The following table contains calculated effective electron mass, band gap and effective hole mass for 17 crystals of four elements. The calculations were done with AM05 in SIESTA. Prior to these calculations, the crystal structures were relaxed with PBEsol.

| crystal | structure | electron mass (mₑ) | band gap (eV) | hole mass (mₑ) |
|---|---|---|---|---|
| ZnCdHgTe3 | Imm2 | 0.04 | 0.454 | 0.1 |
| YSc6Ga3N10 | Pm | 0.40 | 0.758 | 0.5 |
| AlGa2In3N6 | P31m | 0.10 | 0.671 | 0.3 |
| KYCdAs2 | Cmc2_1 | 0.34 | 0.687 | 0.4 |
| ScAl2GaN4 | Cm | 0.29 | 3.098 | 2.1 |
| Mg2SiGeO6 | Cc | 0.42 | 3.305 | 2.3 |
| KYHf2O6 | I-42m | 1.28 | 4.044 | 1.2 |
| SiGe3Sn2N8 | C2/m | 0.19 | 0.905 | 0.7 |
| Cs3BiSbBr9 | P3m1 | 0.37 | 2.101 | 1.0 |
| YSc2InN4 | Pmm2 | 0.25 | 0.622 | 0.4 |
| KYTi2O6 | I-42m | 1.12 | 2.080 | 1.1 |
| Zn3CdSn2O8 | Pm | 0.16 | 0.744 | 1.2 |
| Y2ScGaN4 | R-3m | 0.30 | 0.468 | 0.6 |
| YScAl2N4 | Pmmm | 0.21 | 0.591 | 0.3 |
| Sr2ScNbO6 | P4/mmm | 0.41 | 0.744 | 1.5 |
| Li2TaNbO6 | R-3 | 0.59 | 2.741 | 1.8 |
| K3Mo2ClO7 | P6_3/mmc | 3.21 | 3.156 | 8.9 |

The smallest effective electron mass in this set is that of ZnCdHgTe3 (0.04 mₑ), and the largest is that of K3Mo2ClO7 (3.21 mₑ). As a rule, though with some exceptions, I find a larger effective electron mass for crystals whose band gap is larger.

For ScAl2GaN4 and Sr2ScNbO6, the trend is reversed: ScAl2GaN4 has the larger band gap of the two (3.098 eV and 0.744 eV), but the effective electron mass of ScAl2GaN4 (0.29 mₑ) is smaller than that of Sr2ScNbO6 (0.41 mₑ). ScAl2GaN4 and K3Mo2ClO7 have nearly the same band gap (3.098 eV and 3.156 eV), but clearly different effective electron masses (0.29 mₑ and 3.21 mₑ). Averaged over the 4 crystals that contain potassium, the effective electron mass is 1.49 mₑ. For the remaining crystals, the mean is 0.29 mₑ.